For 11 sheets that contain sulfur, the table gives the minimum direct gap and ionisation energy. These values come from calculations with HSE06@PBE, carried out in GPAW. The structures used here were not relaxed with the same method. They had been relaxed earlier with r2SCAN+D3(BJ).

| crystal | form | minimum direct gap (eV) | ionisation energy (eV) |
|---|---|---|---|
| ZrHf2Te2S4 | single layer | 2.0 | 6.0 |
| InS | 2 layers | 2.2 | 6.6 |
| WS3 | single layer | 1.6 | 5.9 |
| ZrHfSe3S | 2 layers | 1.4 | 6.1 |
| GeSnS4 | 2 layers | 2.5 | 6.5 |
| Hg4TeSO8 | single layer | 3.8 | 8.0 |
| ZrS2 | 2 layers | 2.9 | 7.0 |
| Bi2Te2S | parallel, Te over Te | 1.4 | 5.5 |
| Sb2S3 | 3 layers | 2.1 | 5.8 |
| SnS2 | 3 layers | 2.6 | 7.3 |
| HfSn2S6 | 2 layers | 2.3 | 7.2 |

As a rule, though not a strict one, the crystals with a larger minimum direct gap are also those with a higher ionisation energy. One exception is Sb2S3 compared with ZrHfSe3S. Although the minimum direct gap of Sb2S3 is larger, at 2.1 eV against 1.4 eV, its ionisation energy of 5.8 eV is lower than the 6.1 eV of ZrHfSe3S. The ionisation energy spans from 5.5 eV for Bi2Te2S up to 8.0 eV for Hg4TeSO8.